# Results for crystals that contain fluorine: minimum direct gap, effective electron mass, mean nearest-neighbour distance and density

In the table, calculated values of the minimum direct gap, effective electron mass, mean nearest-neighbour distance and density are given for 9 crystals that contain fluorine. The calculations were performed with SIESTA 5.4.2 at the vdW-DF-cx level.

| crystal | minimum direct gap (eV) | electron mass (mₑ) | mean nearest-neighbour distance (Å) | density (g/cm³) |
|---|---|---|---|---|
| CF4 (C2/c) | 10.78 | 3.02 | 1.3521 | 2.301 |
| NaLi4F5 (I4/mmm) | 7.71 | 0.79 | 2.0182 | 2.513 |
| SrF2 (fluorite) | 7.13 | 0.50 | 2.5005 | 4.333 |
| BaSrF4 (P4/nmm) | 6.80 | 0.50 | 2.5796 | 4.641 |
| NaF (rock salt) | 6.25 | 0.56 | 2.3562 | 2.665 |
| PbF2 (Pnma) | 4.45 | 0.92 | 2.4924 | 8.485 |
| Sc2Br3F3 (R3) | 3.16 | 2.60 | 2.2710 | 3.627 |
| CsPbF3 (cubic perovskite) | 2.86 | 0.43 | 2.6253 | 5.784 |
| SnF4 (C2/c) | 2.08 | 0.43 | 2.0584 | 5.603 |

The largest minimum direct gap in the table is found for CF4 (10.78 eV), and the smallest for SnF4 (2.08 eV). The minimum direct gap and the density are found to change in opposite directions in most cases. A departure from this tendency is seen for SrF2 and NaF. Although the minimum direct gap of SrF2 (7.13 eV) is larger than that of NaF (6.25 eV), its density is higher, at 4.333 g/cm³ against 2.665 g/cm³. An exception is likewise recorded for BaSrF4 relative to Sc2Br3F3. The larger minimum direct gap belongs to BaSrF4, at 6.80 eV against 3.16 eV, yet a density of 4.641 g/cm³ is obtained for BaSrF4, which is higher than the 3.627 g/cm³ of Sc2Br3F3.